Calculated density, volume per atom and minimum direct gap of crystals that contain gallium

For 14 crystals that contain gallium, the table gives the density, volume per atom and minimum direct gap as obtained from r2SCAN calculations carried out with VASP 6.6.1.

```
crystal     structure  density (g/cm³)  volume per atom (Å³)  minimum direct gap (eV)
GaIn3N4         P-4m2            6.727                14.509                    0.195
Ga4InSb5        I-4m2            5.525                30.131                    0.198
GaIn3Te2S2       F222            5.239                29.060                    0.218
GaInTe2          I222            5.890                30.994                    0.304
Ga2InAs2P        Imm2            5.095                23.633                    0.945
Ga2InN3          Imm2            6.455                12.704                    1.051
Al5Ga3As8          P1            4.289                22.830                    1.774
AlGa2AsP2       I-4m2            3.972                21.133                    1.807
Al2Ga3InN6      P-4m2            5.462                11.704                    1.890
YGaBN3           P3m1            5.029                11.638                    2.094
Y2GaTlO6           R3            6.918                13.152                    2.132
Y2AlGa3N6          Cm            5.250                13.126                    2.189
Ga3AlN4          C2/m            6.642                 9.130                    2.252
YGaN2            R-3m            6.469                11.977                    2.377
```

Of the crystals listed, Y2GaTlO6 has the highest density, 6.918 g/cm³, and AlGa2AsP2 the lowest, 3.972 g/cm³. The volume per atom does not follow the density in any recognisable way here. Density follows directly from two quantities: the mean atomic mass and the volume per atom. Dividing the first, in u, by the second, in Å³, and multiplying by 1.6605 gives the density in g/cm³. In density, GaIn3Te2S2 and Y2AlGa3N6 hardly differ (5.239 g/cm³ against 5.250 g/cm³). In volume per atom, however, they are well apart, at 29.060 Å³ and 13.126 Å³.